# Point defects in crystals that contain silicon compared by defect formation energy, maximum shift of a host atom and outward shift of the neighbours

The values in the following table, the defect formation energy, maximum shift of a host atom and outward shift of the neighbours of 19 point defects in crystals that contain silicon, were obtained from PET-OMat-S calculations in UPET.

| crystal | crystal structure | defect | defect formation energy (eV) | max. shift of a host atom (Å) | mean outward shift of neighbours (Å) |
|---|---|---|---|---|---|
| Si6Ge5C | P3m1 | Si vacancy (site 3 of 6), cell of 35 atoms | 2.1 | 0.30 | −0.302 |
| SiC3 | R3m | C-on-Si antisite, −0.75% biaxial strain in the (0001) plane, cell of 28 atoms | −0.5 | 0.20 | −0.192 |
| SiC | P6_3mc | C-on-Si antisite (site 1 of 2), cell of 32 atoms | 3.2 | 0.21 | −0.184 |
| Ta5Si3 | P6_3/mcm | Ta vacancy (8-fold site), cell of 31 atoms | 1.3 | 0.13 | −0.117 |
| Si8Ge7C | C2 | Si-on-Ge antisite (site 2 of 4), cell of 32 atoms | 0.0 | 0.05 | −0.044 |
| LaYPt4Si4 | Cmmm | Si-on-Pt antisite (site 1 of 2), cell of 30 atoms | 1.1 | 0.05 | −0.039 |
| SiGe | zinc blende | Si-on-Ge antisite, cell of 54 atoms | −0.1 | 0.04 | −0.037 |
| ZrTiSi4 | Amm2 | Si vacancy (site 3 of 4), cell of 53 atoms | 1.4 | 0.11 | −0.022 |
| CoSi2 | fluorite | Co vacancy, cell of 23 atoms | 1.0 | 0.02 | −0.022 |
| TiSi | Cmmm | Si-on-Ti antisite, +0.8% biaxial strain in the (010) plane, cell of 32 atoms | 0.2 | 0.22 | −0.015 |
| Si3Ge3N8 | C2 | N vacancy (site 3 of 4), cell of 27 atoms | 3.6 | 0.18 | −0.014 |
| Co2SiGe | P2_1 | Si vacancy (next to 7 Co, 5 Ge and 1 Si), cell of 31 atoms | 1.8 | 0.16 | −0.009 |
| V6Ni16Si7 | Fm-3m | Ni-on-Si antisite (site 2 of 2), cell of 29 atoms | 2.9 | 0.03 | 0.021 |
| MoSi4C5 | P3m1 | Mo vacancy, cell of 39 atoms | 2.6 | 0.12 | 0.071 |
| Si2GeN4 | Imma | Ge-on-Si antisite (4-fold site), cell of 28 atoms | 2.0 | 0.07 | 0.073 |
| Si5GeN8 | I-4 | Ge-on-Si antisite (site 1 of 2), cell of 28 atoms | 2.5 | 0.10 | 0.092 |
| ZrSiC2 | Pmc2_1 | C-on-Si antisite, cell of 32 atoms | 2.9 | 0.53 | 0.200 |
| Si5C | P-6m2 | Si-on-C antisite, cell of 36 atoms | −1.9 | 0.31 | 0.304 |
| Si2GeC | R3m | Ge-on-C antisite, +0.5% biaxial strain in the (0001) plane, cell of 28 atoms | −0.7 | 0.39 | 0.342 |

In this table, the outward shift of the neighbours and the maximum shift of a host atom show no clear relation to each other.